Computed work function and surface energy of films that contain barium

Using CP2K at the PBEsol level, we obtain the work function and surface energy of 7 films that contain barium, listed in the table.

```
crystal          crystal structure   film  work function (eV)  surface energy (J/m²)
Ba2SrSi6(11-20)              P-3m1  8.0 Å                3.49                    0.6
BaNi2AsP(100)                 I4mm  4.0 Å                4.53                    0.9
BaAl2In2(010)                 Imm2  9.5 Å                3.80                    0.7
BaFe2As2(101)               I4/mmm  3.7 Å                4.16                    1.0
BaB6(110)                    Pm-3m  9.0 Å                4.60                    2.8
Ba2Ag2CS(11-20)              P-6m2  8.5 Å                3.15                    0.6
BaCo2Ge2(100)               I4/mmm  9.9 Å                3.78                    1.4
```

The work function and the surface energy tend to move together: where the work function is larger, the surface energy is usually higher too. BaNi2AsP(100) departs from this tendency. Its work function is larger than that of BaCo2Ge2(100) (4.53 eV against 3.78 eV), but its surface energy is lower (0.9 J/m² against 1.4 J/m²). BaB6(110) gives the largest work function, 4.60 eV. At the other end, Ba2Ag2CS(11-20) gives 3.15 eV.